Here are the density of states near the Fermi level and maximum atomic spin moment I calculated for 9 films that contain platinum, using LDA as implemented in FLEUR. The crystal structures themselves had been relaxed beforehand with PBEsol.

```
crystal,crystal structure,film,DOS within 0.2 eV of the Fermi level (states/eV per atom),max. spin moment of an atom (μB)
CrPtSb2(10-10),–,"7 Å, Sb at the surface",0.528,2.90
CrPtSbAs(10-10),–,"7 Å, As at the surface",0.562,2.90
CrPtSbP(10-10),–,"7 Å, P at the surface",0.652,2.84
CoPt2Mo(110),–,"8 Å, Mo at the surface",1.073,0.80
Fe3NiPt(001),–,"13 Å, Pt at the surface",1.161,2.53
AlCo2Pt(110),–,"8 Å, Pt at the surface",1.300,1.23
Fe3Pt(111),Cu3Au type,6.4 Å,1.443,2.68
Ni2Pt(110),–,"8 Å, Pt at the surface",1.786,0.67
NiPt(110),P4/mmm,9.5 Å,1.873,0.61
```

The density of states near the Fermi level tends to move opposite to the maximum atomic spin moment, in the sense that crystals whose maximum atomic spin moment is larger mostly have a lower density of states near the Fermi level. Fe3Pt(111) and CoPt2Mo(110) go against the trend. With a maximum atomic spin moment of 2.68 μB, Fe3Pt(111) lies above CoPt2Mo(110) at 0.80 μB, while its density of states near the Fermi level is higher, at 1.443 states/eV per atom against 1.073 states/eV per atom. The 3 crystals that contain chromium have a mean maximum atomic spin moment of 2.88 μB, while the others average 1.42 μB.